The following table brings together 7 films with (10-10) faces, with work function and surface energy for each, as calculated with PBEsol in the program VASP.

| crystal | crystal structure | film | work function (eV) | surface energy (J/m²) |
|---|---|---|---|---|
| IrRu(10-10) | P-3m1 | 4.7 Å | 5.300 | 3.0 |
| TaN(10-10) | NiAs type | 7.5 Å | 4.401 | 2.5 |
| TaW2N3(10-10) | P-62m | 4.3 Å | 4.394 | 2.6 |
| Al3CoNi2(10-10) | P-3m1 | 3.5 Å | 4.261 | 2.3 |
| Cd(10-10) | hcp | 12.7 Å | 4.209 | 0.5 |
| Ti(10-10) | hcp | 5.0 Å | 4.057 | 2.2 |
| Pb(10-10) | hcp | 17.9 Å | 3.791 | 0.4 |

Pb(10-10) has the smallest work function in the table (3.791 eV), and IrRu(10-10) the largest (5.300 eV). Broadly speaking, a higher surface energy goes hand in hand with a larger work function in this table. The trend does not always hold. TaW2N3(10-10) has a higher surface energy than TaN(10-10) (2.6 J/m² against 2.5 J/m²), yet its work function is smaller: 4.394 eV compared with 4.401 eV.